This entry collects mean nearest-neighbour distance, elastic constant C33 and elastic constant C13 of 6 crystals that contain oxygen. We calculated everything with PBEsol, using the unnamed plane-wave code.

| crystal | structure | mean nearest-neighbour distance (Å) | C33 (GPa) | C13 (GPa) |
|---|---|---|---|---|
| PbSb2O6 | R3 | 2.06 | 151.40 | 21.2 |
| SrMnTeO6 | P312 | 1.97 | 121.11 | 58.1 |
| Ba3Ga2O6 | I4/mmm | 2.15 | 182.36 | 60.6 |
| Ba2TaSbO6 | P4/mmm | 2.22 | 205.49 | 64.3 |
| LiGaO2 | P4_12_12 | 1.86 | 153.63 | 68.2 |
| MnNiC2O6 | R-3 | 1.45 | 146.22 | 81.9 |

Roughly speaking, elastic constant C33 follows mean nearest-neighbour distance: a larger mean nearest-neighbour distance mostly goes with a higher elastic constant C33. PbSb2O6 and LiGaO2 don't fit this. The mean nearest-neighbour distance of PbSb2O6 is larger (2.06 Å vs. 1.86 Å), but its elastic constant C33 of 151.40 GPa is lower than the 153.63 GPa of LiGaO2.